Here are 6 crystals that contain sulfur with their exciton binding energies. The values were calculated with G0W0+BSE, using VASP. The crystal structures themselves had been relaxed beforehand with a different method, HSE06+D3. Unlike the other columns, the mean atomic mass is simply worked out from the formula and is not a computed result.

| crystal | structure | binding energy of the lowest direct exciton (eV) | mean atomic mass (u) |
|---|---|---|---|
| C4S3Cl4 | P-1 | 2.1 | 26 |
| CS2 | Pbcn | 2.9 | 25 |
| CS2 | rutile | 2.9 | 25 |
| SO2 | Aea2 | 4.1 | 21 |
| SF6 | Im-3m | 4.8 | 21 |
| H4CSN2 | Pmc2_1 | 1.7 | 10 |

Of the crystals in the table, SF6 has the largest exciton binding energy (4.8 eV) and H4CSN2 the smallest exciton binding energy (1.7 eV). Knowing the mean atomic mass of a crystal here tells you little about its exciton binding energy.